Crystals of space group Immm that contain chlorine: minimum direct gap and volume per atom

The table lists the minimum direct gap and volume per atom of 10 crystals of space group Immm that contain chlorine, calculated with PBEsol in VASP 6.6.1.

| crystal | minimum direct gap (eV) | volume per atom (Å³) |
|---|---|---|
| K4NaCl5 | 4.97 | 28.8 |
| Li2Cu2NCl | 1.73 | 15.9 |
| Cs5Br2Cl3 | 4.41 | 43.3 |
| Na4AgCl5 | 2.94 | 21.5 |
| KAg2Cl3 | 1.50 | 23.0 |
| Na5Br2Cl3 | 4.21 | 23.5 |
| K5Br2Cl3 | 4.54 | 32.4 |
| Rb5Br2Cl3 | 4.41 | 37.1 |
| Li2AgCl3 | 3.51 | 17.9 |
| KNa2Cl3 | 4.88 | 24.9 |

As a rule, the minimum direct gap is larger where the volume per atom is larger, with some exceptions. Compared with K4NaCl5, Cs5Br2Cl3 has the larger volume per atom (43.3 Å³ against 28.8 Å³) and still the smaller minimum direct gap (4.41 eV against 4.97 eV). In the series Na5Br2Cl3 23.5 Å³, K5Br2Cl3 32.4 Å³, Rb5Br2Cl3 37.1 Å³, Cs5Br2Cl3 43.3 Å³, one element moves down its group and the volume per atom rises at each step.